Crystals of space group Imm2: formation energy, Debye temperature and Young's modulus

The formation energy, Debye temperature and Young's modulus shown here were calculated for 14 crystals of space group Imm2 with SevenNet 0.13.0 at the SevenNet-0 level. The mean atomic masses were not computed but derived from the formulas. Not every crystal here is known to exist outside calculations, and this kind of calculation does not show which ones can be made.

| crystal | formation energy (eV/atom) | elastic Debye temperature (K) | mean atomic mass (u) | Young's modulus (GPa) |
|---|---|---|---|---|
| HfAu7Pt | -0.29 | 105 | 194.71 | 34.58 |
| Zn3Hg2Se5 | -0.50 | 179 | 99.22 | 42.89 |
| Si4Ge3Sn3 | 0.08 | 232 | 68.64 | 50.32 |
| Mg2Cu3O5 | -1.30 | 296 | 31.92 | 51.06 |
| AlGa3InAs5 | -0.35 | 255 | 72.56 | 63.55 |
| Ga5As4P | -0.36 | 280 | 67.93 | 73.31 |
| MnCoSn2 | -0.08 | 271 | 87.82 | 97.03 |
| HfTiRuN3 | -1.07 | 364 | 61.57 | 150.33 |
| Zr2TaRuO8 | -2.64 | 442 | 49.37 | 167.17 |
| TaNbP2 | -0.93 | 378 | 83.95 | 189.35 |
| SiC | 0.08 | 795 | 20.05 | 220.42 |
| ZrTiNbN3 | -1.48 | 552 | 45.67 | 250.23 |
| TaNbC2 | -0.21 | 473 | 74.47 | 288.40 |
| VWN2 | -0.65 | 497 | 65.70 | 304.98 |

A higher Young's modulus tends to come with a higher Debye temperature. Compare MnCoSn2 and Mg2Cu3O5. With 97.03 GPa, the Young's modulus of MnCoSn2 is higher than the 51.06 GPa of Mg2Cu3O5, yet its Debye temperature, 271 K, is lower than 296 K. At 795 K, the Debye temperature of SiC is the highest in the table. At 105 K, that of HfAu7Pt is the lowest.